### Computed elastic constant C33, elastic constant C13, density and Poisson's ratio for a set of crystals that contain lead

Calculations with SevenNet-l3i5+D3(BJ) in SevenNet supply the elastic constant C33, elastic constant C13, density and Poisson's ratio of the 17 crystals that contain lead shown below.

| crystal | structure | C33 (GPa) | C13 (GPa) | density (g/cm³) | Poisson's ratio |
|---|---|---|---|---|---|
| Si5PbN8 | R-3m | 366.4 | 110.0 | 5.8 | 0.215 |
| TiSnPb2O6 | P4mm | 124.3 | 77.5 | 8.4 | 0.286 |
| TiZn2PbO6 | R3 | 215.2 | 112.4 | 7.0 | 0.344 |
| Ba2ZrPbO6 | P4/mmm | 248.2 | 71.5 | 7.1 | 0.257 |
| GePbBr6 | P312 | 21.6 | 4.3 | 4.7 | 0.375 |
| HfZn2PbO6 | R3 | 197.3 | 106.5 | 8.4 | 0.336 |
| ZrPbBr6 | P312 | 19.0 | 4.3 | 4.7 | 0.342 |
| ZnPb2I6 | P3m1 | 22.5 | 8.6 | 6.1 | 0.393 |
| ZnPbP2 | I-42d | 84.3 | 46.1 | 5.8 | 0.323 |
| HfTiPb2O6 | P4mm | 138.6 | 85.8 | 9.0 | 0.314 |
| TiPbBr6 | P312 | 21.7 | 5.5 | 4.7 | 0.362 |
| LaTaPb2O6 | R-3 | 137.9 | 67.3 | 8.9 | 0.346 |
| Pb2I3Br | P3m1 | 15.9 | 8.4 | 6.0 | 0.315 |
| MgSn2PbO4 | I4mm | 31.5 | 8.9 | 6.1 | 0.299 |
| CaPb2I6 | P3m1 | 17.4 | 7.8 | 5.5 | 0.305 |
| CdPb2I6 | P3m1 | 18.2 | 7.8 | 6.0 | 0.325 |
| SnPbBr6 | P312 | 19.5 | 4.5 | 4.8 | 0.363 |

Taking separately the 7 crystals that contain oxygen, one obtains a mean density of 7.8 g/cm³. The remaining crystals give 5.4 g/cm³. As a rule, the density and the elastic constant C13 rise together in this table, although individual crystals may depart from this. Compare LaTaPb2O6 and Si5PbN8: the density is higher for LaTaPb2O6 (8.9 g/cm³ against 5.8 g/cm³), whereas the elastic constant C13 of LaTaPb2O6 is lower (67.3 GPa against 110.0 GPa). This does not follow the tendency.